Computed longitudinal speed of sound, shear modulus and mean nearest-neighbour distance of crystals that contain silicon

Calculated values of longitudinal speed of sound, shear modulus and mean nearest-neighbour distance follow for 20 crystals that contain silicon. Method: PBEsol. Program: unnamed code.

| crystal | structure | longitudinal speed of sound (km/s) | shear modulus (GPa) | mean nearest-neighbour distance (Å) |
|---|---|---|---|---|
| SiGe4SnN8 | R3m | 8.4 | 162 | 1.901 |
| ThGaSi | I-4m2 | 4.5 | 51 | 2.648 |
| HfPtRuSi2 | I-4m2 | 5.4 | 95 | 2.456 |
| HfTiSi2Ge2 | F222 | 6.0 | 101 | 2.622 |
| ZrTa2SiC4 | P3m1 | 5.7 | 57 | 2.005 |
| Cu2HgSiTe4 | I-42m | 3.6 | 23 | 2.578 |
| BeAl2SiN4 | I-42m | 11.0 | 136 | 1.796 |
| Cu2HgSiTeSeS2 | Cm | 4.1 | 25 | 2.312 |
| Li2CdSiTe4 | I-42m | 3.1 | 10 | 2.603 |
| Ta2SiC | Pmm2 | 5.3 | 89 | 2.342 |
| TaSiC2 | R3m | 6.5 | 93 | 1.955 |
| SiC3N4 | Pm | 12.5 | 197 | 1.485 |
| Si3GeN4O2 | P1 | 8.2 | 83 | 1.683 |
| SiGe4Sn3C8 | Fmm2 | 7.4 | 123 | 1.992 |
| Co3Ni2Si10 | C2/m | 7.7 | 83 | 2.285 |
| Ta2Si3Ge | Amm2 | 6.2 | 144 | 2.685 |
| SiC | P2_1 | 9.0 | 89 | 1.722 |
| TaSi2C3 | P3m1 | 7.3 | 101 | 1.930 |
| Ca6SiGeN2 | Fm-3m | 6.4 | 41 | 2.571 |
| V3WSi2 | Fmm2 | 6.8 | 114 | 2.454 |

The longitudinal speed of sound of SiC3N4 is the highest in the set (12.5 km/s). The longitudinal speed of sound of Li2CdSiTe4 is the lowest (3.1 km/s). In most cases, a larger mean nearest-neighbour distance goes with a lower longitudinal speed of sound.

Ta2Si3Ge and Cu2HgSiTeSeS2 go against this. Ta2Si3Ge has the larger mean nearest-neighbour distance (2.685 Å against 2.312 Å), yet its longitudinal speed of sound is higher: 6.2 km/s against 4.1 km/s. Grouped by whether they contain tellurium: mean longitudinal speed of sound is 3.6 km/s for the 3 that do and 7.3 km/s for those that do not.